Below are electron affinity, ionisation energy and minimum direct gap of 12 films that contain zinc, all computed with HSE06@PBE using GPAW 26.7.0. These calculations use structures relaxed with PBEsol.

| crystal | crystal structure | film | electron affinity (eV) | ionisation energy (eV) | minimum direct gap (eV) |
|---|---|---|---|---|---|
| ZnTe(10-10) | P6_422 | 6.2 Å | 3.560 | 5.107 | 2.0 |
| Zn2CdTe3(100) | I-4m2 | 4.4 Å | 2.882 | 5.744 | 2.9 |
| ZnSnP2(110) | I-42d | 4.0 Å | 3.989 | 5.828 | 2.2 |
| ZnS(10-10) | P6_3mc | 10.9 Å | 3.733 | 5.877 | 2.1 |
| ZnCd2Te2S(11-20) | P3m1 | 6.5 Å | 3.506 | 5.877 | 2.4 |
| ZnBe2CdTe3Se(010) | Cm | 6.2 Å | 3.632 | 5.971 | 2.5 |
| Zn2AsI(11-20) | P3m1 | 4.2 Å | 2.758 | 6.213 | 3.7 |
| ZnCdSe2(11-20) | R3m | 10.3 Å | 3.909 | 6.248 | 2.3 |
| ZnSe(10-10) | wurtzite | 3.5 Å | 3.086 | 6.386 | 3.3 |
| Zn4TeSe2S(11-20) | P3m1 | 4.0 Å | 2.796 | 6.596 | 3.8 |
| MgZnSe2(11-20) | – | 8 Å, Se at the surface | 3.318 | 6.702 | 3.4 |
| ZnO(110) | zinc blende | 8.1 Å | 4.598 | 7.481 | 2.9 |

Crystals whose electron affinity is larger tend to have a smaller minimum direct gap. One case against the tendency is ZnO(110) versus ZnTe(10-10): electron affinity 4.598 eV against 3.560 eV, but minimum direct gap 2.9 eV against 2.0 eV, so the minimum direct gap of ZnO(110) is larger.